### Computed outward shift of the neighbours, maximum shift of a host atom and defect formation energy of aluminium vacancies

This table holds 11 aluminium vacancies. Its columns give the outward shift of the neighbours, maximum shift of a host atom and defect formation energy. All values came from PET-MAD-S 1.6 calculations in UPET.

| crystal | crystal structure | defect | mean outward shift of neighbours (Å) | max. shift of a host atom (Å) | defect formation energy (eV) |
|---|---|---|---|---|---|
| Al3S4 | Fd-3m | Al vacancy (4-fold site), cell of 55 atoms | 0.04 | 0.09 | −3.8 |
| SrAl2Si2 | P-3m1 | Al vacancy, cell of 29 atoms | 0.01 | 0.10 | 2.8 |
| NbAlRu2 | Heusler | Al vacancy, cell of 31 atoms | 0.00 | 0.04 | 3.9 |
| Ti3TaAl8 | Cm | Al vacancy (site 1 of 5), cell of 23 atoms | −0.02 | 0.07 | 1.7 |
| Ti2TaAl8Ru | Amm2 | Al vacancy (next to 6 Al, 2 Ru, 1 Ta and 3 Ti), cell of 35 atoms | −0.02 | 0.20 | 1.9 |
| Al6CoNiCu2 | P3m1 | Al vacancy (next to 6 Al, 4 Cu and 1 Ni), cell of 29 atoms | −0.02 | 0.09 | 2.2 |
| Ta3Al5 | Pmmm | Al vacancy (site 1 of 4), cell of 31 atoms | −0.03 | 0.07 | 1.9 |
| AlCu | WC type | Al vacancy, cell of 35 atoms | −0.04 | 0.06 | 0.6 |
| Al2GaAs3 | P3m1 | Al vacancy (site 2 of 2), cell of 23 atoms | −0.04 | 0.23 | 4.2 |
| ScAl2 | cubic Laves | Al vacancy, cell of 23 atoms | −0.07 | 0.08 | 1.0 |
| Al3SbAs2 | P3m1 | Al vacancy (next to 3 As and 1 Sb), cell of 53 atoms | −0.15 | 0.34 | 3.6 |

The Al vacancy in Al3S4 had the largest outward shift of the neighbours in the table, 0.04 Å. The Al vacancy in Al3SbAs2 had the smallest, −0.15 Å. Knowing the outward shift of the neighbours did not help to predict the maximum shift of a host atom here. The two were not clearly related. We treated neutral defects only. The energies refer to exchange of atoms with the pure elements.